Table of Poisson's ratio, estimated Vickers hardness and Debye temperature for crystals that contain arsenic

We ran PET-OMAD-S calculations in UPET for 13 crystals that contain arsenic and report their Poisson's ratio, estimated Vickers hardness and Debye temperature in the following table. Keep in mind that the mean atomic mass comes from the formula alone, not from the calculations.

```
crystal	structure	Poisson's ratio	estimated Vickers hardness (GPa)	mean atomic mass (u)	elastic Debye temperature (K)
GaIn3Sb2AsP	Pmm2	0.2994	3.49	95.45	222.6
InAs	Pa-3	0.2921	3.83	94.87	228.9
In5As3P2	R3m	0.2953	4.08	86.08	250.5
AlIn4As4P	Cm	0.2990	4.08	81.69	256.1
AlGa2InSb2As2	Cm	0.2738	4.24	84.33	257.2
AlIn3SbAsP2	Cm	0.3022	3.95	78.76	257.3
AlIn2As3	P3m1	0.2935	4.12	80.23	259.5
AlGaInAs3	Cm	0.2844	4.59	72.72	283.8
Al4SbAs2P	Cm	0.2782	5.12	51.31	354.5
Al6SbAs4P	Cm	0.2718	5.37	51.19	362.6
Ga2AsN	P-4m2	0.2520	9.26	57.09	425.3
B4SbAs2P	Pmm2	0.1983	15.18	43.23	603.8
B4AsN3	P-43m	0.1903	31.14	20.02	1149.0
```

The Poisson's ratio ranges from 0.1903 for B4AsN3 to 0.3022 for AlIn3SbAsP2. In most cases, the crystal with the higher Poisson's ratio has the lower estimated Vickers hardness. Compare AlIn4As4P and InAs: AlIn4As4P has a higher Poisson's ratio, 0.2990 against 0.2921, and still its estimated Vickers hardness of 4.08 GPa is higher than the 3.83 GPa of InAs. The mean Poisson's ratio is 0.2925 among the 8 crystals that contain indium and 0.2381 among all others.